# Notes on sheets that contain iodine: band gap and ionisation energy

The following 13 sheets that contain iodine were calculated with HSE06@PBE. The program was GPAW. The table shows their band gap and ionisation energy. Each structure had first been relaxed with a different method, r2SCAN+D3(BJ).

\begin{tabular}{lrrr}
\hline
crystal & form & band gap (eV) & ionisation energy (eV) \\
\hline
YSbI6 & 2 layers & 3.4 & 6.6 \\
Mg4I5Br3 & 2 layers & 4.7 & 7.0 \\
LaIO & 2 layers & 5.3 & 7.1 \\
SbI3 & 2 layers & 2.7 & 6.4 \\
MgZnI4 & 2 layers & 2.9 & 6.8 \\
NbI2O & 2 layers & 1.7 & 5.5 \\
LaI3 & 2 layers & 4.9 & 7.3 \\
HgI2 & 3 layers & 2.3 & 6.6 \\
ZnI2 & single layer & 3.8 & 6.6 \\
PbI2 & 4 layers & 2.9 & 6.6 \\
BiIO & 3 layers & 2.3 & 6.8 \\
BiI3 & single layer & 3.3 & 7.0 \\
MgI2 & 2 layers & 4.6 & 7.0 \\
\hline
\end{tabular}

Crystals with a higher ionisation energy tend to have a larger band gap as well. The rule is not strict. Not every pair follows this. MgZnI4 has an ionisation energy of 6.8 eV, and ZnI2 one of 6.6 eV. The band gap of MgZnI4 is smaller, however, at 2.9 eV compared with 3.8 eV. The band gap spans a range from 1.7 eV for NbI2O to 5.3 eV for LaIO.